In what follows, 15 crystals that contain cadmium are compared by their maximum zone-centre phonon frequency without LO shift, shear modulus and elastic constant C12, all calculated with PET-OMAD-S in UPET.

```
crystal     structure  max. phonon at Γ, no LO shift (cm⁻¹)  shear modulus (GPa)  C12 (GPa)
CdNi3C          Pm-3m                                 559.3                75.40      124.2
CdCO3            R-3c                                1378.1                35.62       97.0
Mg2CdPI2Cl     P4/mmm                                 222.4                31.12       33.1
CdPtTeSe       P4/mmm                                 185.6                28.12      111.7
Zn3CdTeS3        P3m1                                 331.3                24.23       47.2
CdCu2SiSe4        I-4                                 372.9                24.13       55.1
MgIn4CdS8       F-43m                                 353.7                22.16       59.9
CdSn3Se4         R-3m                                 155.3                20.04       40.3
CdAg        CsCl type                                 137.7                16.27       89.8
MgCdHgS3         P3m1                                 344.1                15.28       48.1
Cd2HgSeS2        P3m1                                 283.5                15.22       45.7
MgCd2Te2Se       P3m1                                 245.4                13.13       32.1
TiZnCdSe4         I-4                                 328.4                12.73       30.2
HgCdTe2          P3m1                                 142.7                11.69       35.0
CdSO4             I-4                                1067.7                 6.73        8.8
```

Of the crystals listed, CdCO3 has the highest maximum zone-centre phonon frequency without LO shift, 1378.1 cm⁻¹, and CdAg the lowest, 137.7 cm⁻¹. Judging from this table, the shear modulus says little about the maximum zone-centre phonon frequency without LO shift.